Computed surface energy, density of states near the Fermi level and work function in films that contain tungsten

Using VASP with PBE, I calculated the surface energy, density of states near the Fermi level and work function of 7 films that contain tungsten, as listed below.

<table>
<tr><th>crystal</th><th>crystal structure</th><th>film</th><th>surface energy (J/m²)</th><th>DOS within 0.2 eV of the Fermi level (states/eV per atom)</th><th>work function (eV)</th></tr>
<tr><td>TaW(010)</td><td>Cmmm</td><td>13.9 Å</td><td>2.73</td><td>0.858</td><td>4.76</td></tr>
<tr><td>WMoSi2Ge2(100)</td><td>Cmmm</td><td>7.0 Å</td><td>1.86</td><td>0.690</td><td>4.31</td></tr>
<tr><td>TaW2(001)</td><td>Fmmm</td><td>13.6 Å</td><td>3.17</td><td>0.632</td><td>4.81</td></tr>
<tr><td>W3Si4Ge2(100)</td><td>Fmm2</td><td>6.9 Å</td><td>2.00</td><td>0.622</td><td>4.32</td></tr>
<tr><td>WMoN(110)</td><td>P2/m</td><td>9.9 Å</td><td>2.25</td><td>0.595</td><td>4.07</td></tr>
<tr><td>WMoSi4(100)</td><td>P4/nmm</td><td>9.7 Å</td><td>2.64</td><td>0.502</td><td>4.82</td></tr>
<tr><td>WMo3Si8(010)</td><td>Immm</td><td>11.8 Å</td><td>2.35</td><td>0.395</td><td>4.47</td></tr>
</table>

There was a general tendency for a higher surface energy to go with a larger work function. One exception was TaW(010): its surface energy was higher than that of WMoSi4(100) (2.73 J/m² against 2.64 J/m²), yet its work function was smaller (4.76 eV against 4.82 eV). For the 4 crystals that contain silicon, the surface energy averaged 2.21 J/m², compared with 2.72 J/m² for the remaining ones.